Here we collect 11 films that contain oxygen and list their mean nearest-neighbour distance, electron affinity, surface energy and minimum direct gap. All values were calculated with HSE06, using the unnamed plane-wave code.

```
crystal	crystal structure	film	mean nearest-neighbour distance (Å)	electron affinity (eV)	surface energy (J/m²)	minimum direct gap (eV)
MgNiO3(0001)	R-3	13.5 Å	1.86	5.3	0.9	2.8
Ag2SeO4(001)	Fddd	9.4 Å	1.85	4.8	0.3	2.7
Ga2O3(010)	Pbcn	5.0 Å	1.87	4.6	1.5	2.9
SrW2O6(010)	C2/m	13.2 Å	1.93	4.1	0.9	2.7
Ca2PtO4(100)	Pbam	5.7 Å	2.06	3.5	1.9	1.5
Ca2SnO4(100)	Pbam	14.3 Å	2.13	3.5	1.7	3.1
MgGeO3(10-11)	R-3	12.3 Å	1.86	2.8	1.7	4.3
GaBiO3(001)	Pcca	19.8 Å	1.90	2.4	1.4	3.0
TeO2(100)	P4_12_12	9.7 Å	1.85	2.4	0.4	4.1
SrTa2O6(11-20)	P-31m	5.3 Å	1.94	1.7	0.7	6.1
SrCa4O5(010)	C2/m	6.8 Å	2.24	1.1	1.4	3.3
```

- In most cases, going to a crystal with a larger minimum direct gap brings a smaller electron affinity.
- A counterexample is MgNiO3(0001), which has a larger minimum direct gap than Ca2PtO4(100) (2.8 eV against 1.5 eV) and still an electron affinity that is larger (5.3 eV against 3.5 eV).
- Look also at MgGeO3(10-11) and SrCa4O5(010). The minimum direct gap is larger for MgGeO3(10-11), with 4.3 eV against 3.3 eV for SrCa4O5(010). The electron affinity of MgGeO3(10-11), however, is larger: 2.8 eV for MgGeO3(10-11) against 1.1 eV for SrCa4O5(010).
- The largest minimum direct gap in the table belongs to SrTa2O6(11-20), at 6.1 eV, and the smallest to Ca2PtO4(100), at 1.5 eV.